# Crystals that contain cadmium: density of states near the Fermi level and formation energy

None of the values below were measured. The density of states near the Fermi level and formation energy of these 10 crystals that contain cadmium were calculated with r2SCAN+D3(BJ) in the unnamed code.

```json
[
  {"crystal": "HfCd", "structure": "P4/nmm", "DOS within 0.2 eV of the Fermi level (states/eV per atom)": 0.498, "formation energy (eV/atom)": -0.1017},
  {"crystal": "Ga2CdBi2", "structure": "Cmmm", "DOS within 0.2 eV of the Fermi level (states/eV per atom)": 0.462, "formation energy (eV/atom)": 0.2179},
  {"crystal": "Ga2CdPb2", "structure": "Cmmm", "DOS within 0.2 eV of the Fermi level (states/eV per atom)": 0.454, "formation energy (eV/atom)": 0.1977},
  {"crystal": "Ga2CdSb2", "structure": "Cmmm", "DOS within 0.2 eV of the Fermi level (states/eV per atom)": 0.448, "formation energy (eV/atom)": 0.1978},
  {"crystal": "CdSiN2", "structure": "P-6m2", "DOS within 0.2 eV of the Fermi level (states/eV per atom)": 0.384, "formation energy (eV/atom)": 0.6296},
  {"crystal": "Ga2CdAs2", "structure": "Cmmm", "DOS within 0.2 eV of the Fermi level (states/eV per atom)": 0.360, "formation energy (eV/atom)": 0.1293},
  {"crystal": "LiCdAuSn", "structure": "F-43m", "DOS within 0.2 eV of the Fermi level (states/eV per atom)": 0.216, "formation energy (eV/atom)": -0.2728},
  {"crystal": "HfIn2CdO6", "structure": "P-6m2", "DOS within 0.2 eV of the Fermi level (states/eV per atom)": 0.103, "formation energy (eV/atom)": -2.0289},
  {"crystal": "In2CdSnO6", "structure": "P-6m2", "DOS within 0.2 eV of the Fermi level (states/eV per atom)": 0.084, "formation energy (eV/atom)": -1.5258},
  {"crystal": "In2CdGeO6", "structure": "P-6m2", "DOS within 0.2 eV of the Fermi level (states/eV per atom)": 0.072, "formation energy (eV/atom)": -1.5185}
]
```

CdSiN2 tops the list for formation energy with 0.6296 eV/atom, while HfIn2CdO6 comes last with -2.0289 eV/atom. By and large, the higher the formation energy, the higher the density of states near the Fermi level.

Not every pair fits. With a formation energy of 0.6296 eV/atom, CdSiN2 is ahead of HfCd at -0.1017 eV/atom, but its density of states near the Fermi level of 0.384 states/eV per atom is lower than the 0.498 states/eV per atom of HfCd. Among the 3 crystals that contain indium, the mean formation energy is -1.6911 eV/atom. For all the others it is 0.1425 eV/atom.